PET-MAD-S 1.6 calculations in UPET gave the mean nearest-neighbour distance, bulk modulus and shear modulus listed here for 15 crystals of three elements. The mean atomic mass follows from the formula alone and was not calculated.

| crystal | structure | mean atomic mass (u) | mean nearest-neighbour distance (Å) | bulk modulus (GPa) | shear modulus (GPa) |
|---|---|---|---|---|---|
| Mo2AsP | P-6m2 | 74.4 | 2.48 | 182 | 133.4 |
| AlPtMo6 | Pm-3 | 99.7 | 2.51 | 218 | 131.6 |
| Si3PbC4 | Amm2 | 42.4 | 1.93 | 169 | 123.1 |
| ZrTa3Si4 | Pm | 93.3 | 2.50 | 186 | 108.8 |
| ZrAlB4 | Pmmm | 26.9 | 2.00 | 180 | 106.5 |
| Zr2AlP | Pmn2_1 | 60.1 | 2.59 | 127 | 81.4 |
| La2PN | R-3m | 80.7 | 2.74 | 95 | 47.2 |
| Al8As5P3 | Cm | 42.7 | 2.41 | 72 | 42.3 |
| BaSrSi4 | P2/m | 56.2 | 2.68 | 51 | 32.5 |
| Si3Ge4Sn3 | R3m | 73.1 | 2.50 | 60 | 32.2 |
| CuPSe | Pnma | 57.8 | 2.22 | 72 | 31.7 |
| CaPbF4 | P2_1/m | 53.9 | 2.34 | 53 | 22.2 |
| CuAuSn8 | C222 | 121.0 | 2.79 | 54 | 14.4 |
| AuSn2Pb2 | Aea2 | 169.8 | 2.92 | 45 | 8.7 |
| CsPbI3 | Cmcm | 144.2 | 3.37 | 15 | 7.0 |

The highest shear modulus belongs to Mo2AsP at 133.4 GPa, the lowest shear modulus to CsPbI3 at 7.0 GPa. On the whole, the bulk modulus is higher where the shear modulus is higher. BaSrSi4 goes against this: its shear modulus is higher than that of CuPSe (32.5 GPa against 31.7 GPa), yet its bulk modulus is lower (51 GPa against 72 GPa). The shear modulus averages 18.4 GPa among the 3 crystals that contain tin and 72.3 GPa among the rest.